### Table of maximum atomic spin moment and degree of spin polarisation near the Fermi level for crystals that contain manganese

The maximum atomic spin moment and degree of spin polarisation near the Fermi level given here for 11 crystals that contain manganese are calculated values, obtained with PBEsol in Quantum ESPRESSO. The crystal structures had previously been relaxed with PBE.

\begin{tabular}{lrrr}
\hline
crystal & structure & max. spin moment of an atom (μB) & degree of spin polarisation (\%) \\
\hline
MnPd3 & I4/mmm & 4.0 & 1 \\
MnCd2Rh & Heusler & 3.8 & 28 \\
MnCoNi3Pd3 & Pmm2 & 3.7 & 70 \\
MnInNi2 & Heusler & 3.5 & 35 \\
MnCu5 & P2/m & 3.3 & 35 \\
Mn2Co3Ni3 & P4mm & 2.8 & 2 \\
Mn6FePd & Pm-3 & 1.3 & 14 \\
Mn3Ga & Fm-3m & 1.3 & 15 \\
Mn3AsC & Pm-3m & 0.9 & 18 \\
YMn2Ge2C & P4/mmm & 0.6 & 25 \\
Mn3Ga & Pm-3n & 0.4 & 31 \\
\hline
\end{tabular}

No clear relation between the maximum atomic spin moment and the degree of spin polarisation near the Fermi level is apparent in this table. Values of maximum atomic spin moment extend from 0.4 μB, calculated for Mn3Ga (Pm-3n), up to 4.0 μB, calculated for MnPd3. The 3 crystals that contain nickel have a mean maximum atomic spin moment of 3.3 μB, against 1.9 μB for the remaining ones.